## Minimum direct gap and ionisation energy of films that contain aluminium

We run LDA calculations in SIESTA 5.4.2 on 12 films that contain aluminium and collect their minimum direct gap and ionisation energy in the table below. We don't relax the structures in these runs. That step uses PBE, a different method, and happens first.

```
crystal             crystal structure   film  minimum direct gap (eV)  ionisation energy (eV)
Al4GaSb5(11-20)                   R3m  8.8 Å                      1.2                   4.866
AlGaInAs3(010)                   Imm2  4.2 Å                      1.4                   5.386
Al2GaAsP2(11-20)                 P3m1  5.9 Å                      0.4                   5.520
AlInCu2Se4(11-20)               P-3m1  9.9 Å                      0.7                   5.635
AlGaIn2N4(11-20)                 P3m1  5.1 Å                      0.5                   5.426
Al3GaSb3As(11-20)                 R3m  8.6 Å                      1.2                   4.958
AlGa2In2As5(11-20)                R3m  8.4 Å                      1.1                   5.198
ScAlO3(11-20)                     R3c  5.1 Å                      3.6                   6.703
Y2Sc3AlN6(010)                   C2/m  9.7 Å                      1.0                   2.723
Al2Ga3As5(100)                   Imm2  8.1 Å                      1.1                   5.237
Al3Ga2Sb4As(100)                 Imm2  4.3 Å                      0.8                   5.063
InAlSb2(11-20)                    R3m  9.1 Å                      1.0                   4.837
```

If we scan the ionisation energy column, ScAlO3(11-20) comes out on top and Y2Sc3AlN6(010) ends up at the bottom. If we plot ionisation energy against minimum direct gap for these crystals, we get no clear pattern.